**Crystals of space group P-3m1, Young's modulus, density, bulk modulus and Debye temperature**

The numbers in this table are calculated, not measured: Young's modulus, density, bulk modulus and Debye temperature for 10 crystals of space group P-3m1, from PBEsol runs in Quantum ESPRESSO 7.5.

```
crystal	Young's modulus (GPa)	density (g/cm³)	bulk modulus (GPa)	elastic Debye temperature (K)
BaSr2Hg3	42.12	8.0	31.4	150.47
Ca3Tl2Cd	54.69	6.5	37.4	201.10
SrIn2H2	70.31	5.7	40.0	280.91
SrAl2H2	92.81	3.0	44.6	476.67
Pb6SeS5	82.73	7.8	59.2	227.43
Y3Cu2Au	96.63	7.8	85.1	262.41
Y3Ag2Ir	95.88	8.7	96.7	244.35
La2SO2	138.21	5.9	109.2	373.38
Ti2CN4	79.23	3.8	184.5	421.84
MgB2C2	434.47	3.2	232.2	1283.89
```

On the whole, crystals with a higher density have a lower Debye temperature, though not every pair follows this. Not every pair follows it. For Y3Ag2Ir the density is 8.7 g/cm³ and for Ca3Tl2Cd it is 6.5 g/cm³, but the Debye temperature of Y3Ag2Ir (244.35 K) is higher than that of Ca3Tl2Cd (201.10 K).